The table gives the band gaps calculated for 12 crystals that contain gallium. The calculations were performed with GPAW 26.7.0 at the r2SCAN level. The crystal structures had been relaxed beforehand with PBEsol. The mean atomic mass in the table is not a result of the calculations but follows directly from the chemical formula.

\begin{tabular}{lrrr}
\hline
crystal & structure & band gap (eV) & mean atomic mass (u) \\
\hline
Li2Ga2S3O & Pc & 3.5 & 33.19 \\
LiGaSeS & Pmn2\_1 & 1.1 & 46.92 \\
Ga2PN & Cm & 0.2 & 46.11 \\
Al2Ga4SbAs4P & C2 & 1.1 & 65.44 \\
TaGaC2 & P6\_3mc & 0.7 & 68.67 \\
Ga4Sb3P & Cm & 0.0 & 84.39 \\
GaAl3As4 & P-43m & 1.5 & 56.29 \\
Ga3InO6 & R-3 & 2.8 & 42.00 \\
AlGa5Sb6 & Pm & 0.7 & 92.18 \\
GaAl3N4 & I-42m & 4.0 & 25.84 \\
Ga2AgAuS4 & P222\_1 & 0.9 & 71.57 \\
YGa2InO6 & R32 & 2.6 & 43.92 \\
\hline
\end{tabular}

On the whole, crystals with a larger band gap are found to have a lower mean atomic mass. A deviation is observed for Al2Ga4SbAs4P compared with Ga2PN. Its band gap is larger (1.1 eV against 0.2 eV), but its mean atomic mass (65.44 u) is higher than that of Ga2PN (46.11 u). The band gap ranges from 0.0 eV for Ga4Sb3P to 4.0 eV for GaAl3N4.